VASP was used to calculate the mean nearest-neighbour distance, lattice parameter b and band gap of 8 crystals of space group Pnnm that contain silicon with r2SCAN, and the results were entered in the table.

| crystal | mean nearest-neighbour distance (Å) | b (Å) | band gap (eV) |
|---|---|---|---|
| Pd2Si | 2.43 | 7.23 | 0.0 |
| SiGe | 2.37 | 6.75 | 0.6 |
| Al2SiO5 | 1.70 | 7.89 | 5.7 |
| SiC | 1.75 | 5.55 | 0.5 |
| PtSi2 | 2.39 | 6.05 | 0.0 |
| SiSn | 2.47 | 7.29 | 0.4 |
| SiN | 1.74 | 7.20 | 2.1 |
| MgSi2B2 | 2.09 | 7.17 | 0.0 |

A larger mean nearest-neighbour distance mostly went together with a smaller band gap. Not every crystal followed this tendency. SiSn, with a mean nearest-neighbour distance of 2.47 Å, had a larger mean nearest-neighbour distance than PtSi2 (2.39 Å), yet its band gap of 0.4 eV was larger than the 0.0 eV of PtSi2.